Table of work function and density of states near the Fermi level for films with (100) faces

The table lists 8 films with (100) faces with their work function and density of states near the Fermi level. We calculate all values with PBEsol in ABINIT 10.8.3.

| crystal | crystal structure | film | work function (eV) | DOS within 0.2 eV of the Fermi level (states/eV per atom) |
|---|---|---|---|---|
| Ir5S2O8(100) | – | 11 Å, S at the surface | 5.4 | 0.6 |
| Ti2WSi3Ge3(100) | – | 8 Å, Ge at the surface | 4.8 | 0.5 |
| Ir5Se2O8(100) | – | 11 Å, Se at the surface | 5.0 | 0.7 |
| OsB2(100) | Pmmn | 5.7 Å | 5.2 | 0.3 |
| WMoSi4(100) | C2/m | 12.1 Å | 4.6 | 0.4 |
| W2Mo5(100) | C2/m | 9.4 Å | 4.2 | 0.9 |
| Li4Mg(100) | C2/m | 6.8 Å | 3.1 | 0.6 |
| Ti2WSi6(100) | – | 8 Å, Si at the surface | 4.2 | 0.5 |

At the top of the work function scale stands Ir5S2O8(100), with 5.4 eV. At the bottom stands Li4Mg(100), with 3.1 eV. Compare the work function with the density of states near the Fermi level. No clear trend links them in this set.